The following table gives calculated values of minimum direct gap and effective electron mass for 9 crystals that contain boron. All calculations used LDA and were run in GPAW 26.7.0. All structures had been relaxed with r2SCAN before these calculations were made.

| crystal | minimum direct gap (eV) | electron mass (mₑ) |
|---|---|---|
| InBO3 (R-3c) | 3.23 | 0.45 |
| GaBP2 (R3m) | 1.25 | 0.31 |
| B2PN (P-4m2) | 1.19 | 0.33 |
| AlBN2 (P-4m2) | 3.04 | 0.42 |
| Al3BAs2P2 (Pm) | 0.60 | 0.36 |
| AlB2PN2 (I-4m2) | 1.32 | 0.34 |
| ZrBN2Cl (I-4m2) | 2.75 | 1.23 |
| Zn2AgBO4 (I-42m) | 1.31 | 0.28 |
| AlBN2 (Pca2_1) | 4.52 | 0.67 |

A larger effective electron mass mostly goes with a larger minimum direct gap in this table. The trend does not hold for every pair. Al3BAs2P2 has the larger effective electron mass (0.36 mₑ against 0.28 mₑ), yet its minimum direct gap is smaller than that of Zn2AgBO4 (0.60 eV against 1.31 eV).

Of all entries, AlBN2 (Pca2_1) has the largest minimum direct gap (4.52 eV) and Al3BAs2P2 the smallest (0.60 eV). Of the crystals in the table, 4 contain phosphorus. Their mean minimum direct gap is 1.09 eV, against 2.97 eV for the others.